This table gives the longitudinal speed of sound and density for 6 crystals that contain iodine. The values come from calculations with LDA, done in Quantum ESPRESSO.

```
crystal  structure  longitudinal speed of sound (km/s)  density (g/cm³)
LiI      rock salt                               3.276              4.5
Li4I3Br      Pm-3m                               3.411              4.4
Li4IBr3      Pm-3m                               3.778              4.0
Li4HI3       Pm-3m                               3.580              3.8
Ca2PI         R-3m                               4.572              3.6
Li4H3I       Pm-3m                               5.053              2.2
```

The longitudinal speed of sound is highest for Li4H3I, with 5.053 km/s. It is lowest for LiI, with 3.276 km/s. As a tendency, the longitudinal speed of sound is lower in crystals whose density is higher. This does not hold for every pair. Li4IBr3 does not fit the pattern when set beside Li4HI3. Its density is higher (4.0 g/cm³ against 3.8 g/cm³). Its longitudinal speed of sound is higher (3.778 km/s against 3.580 km/s).